Crystals that contain nickel: calculated maximum zone-centre phonon frequency without LO shift, bulk modulus, elastic constant C11 and minimum optical phonon frequency

The table below lists the maximum zone-centre phonon frequency without LO shift, bulk modulus, elastic constant C11 and minimum optical phonon frequency of 19 crystals that contain nickel, calculated with PBEsol in the unnamed plane-wave code.

```
crystal                max. phonon at Γ, no LO shift (cm⁻¹)  bulk modulus (GPa)  C11 (GPa)  min. optical phonon at Γ (cm⁻¹)
GaNi4Ge3 (Im-3m)                                      222.1               156.8      185.1                             27.2
Ta2Ni3 (P4/nmm)                                       250.8               234.2      298.4                             60.7
NiAuSn (I4/mmm)                                       204.5               129.8      166.2                             64.3
NiAg2Sn (P4/nmm)                                      203.4               119.5      165.7                             75.3
NiIrSn4 (P4/mmm)                                      185.5               111.2      157.9                             81.2
Co2NiTe4 (spinel)                                     251.4               102.3      165.9                             87.7
NiIr2Si6 (I4/mmm)                                     404.1               185.1      236.9                             93.5
ZrNi2Sn (P6_3/mmc)                                    238.9               162.1      268.4                             95.2
NiSe (NiAs type)                                      234.0               138.4      188.7                             97.1
InNiAuSn (P3m1)                                       231.0               109.2      139.3                            101.6
AlNiRh (P3m1)                                         389.2               198.3      337.1                            105.7
AlNiCu (P3m1)                                         346.9               152.2      232.6                            111.7
ZrNi4Cu (F-43m)                                       409.0               200.1      306.6                            116.8
LaNiBi (half-Heusler)                                 143.1                81.1      181.0                            119.4
Ni7Pd (Fm-3m)                                         321.0               221.6      305.0                            126.4
Ni7Ru (Fm-3m)                                         306.8               236.5      324.8                            127.7
TaAlNiCu (P4mm)                                       309.3               181.7      220.3                            137.8
NbAl5Ni2 (I4/mmm)                                     372.5               145.5      265.6                            148.7
VNiSi (half-Heusler)                                  337.2               184.6      270.7                            281.3
```

The highest elastic constant C11 in the table belongs to AlNiRh, at 337.1 GPa, and the lowest to InNiAuSn, at 139.3 GPa. The elastic constant C11 and the bulk modulus broadly move together: crystals with a higher elastic constant C11 mostly show a higher bulk modulus.

Compare AlNiRh with Ta2Ni3: the former has the higher elastic constant C11, at 337.1 GPa against 298.4 GPa, but its bulk modulus of 198.3 GPa is lower than the 234.2 GPa of Ta2Ni3. The 5 crystals that contain tin have a mean elastic constant C11 of 179.5 GPa, compared with 251.3 GPa for the rest.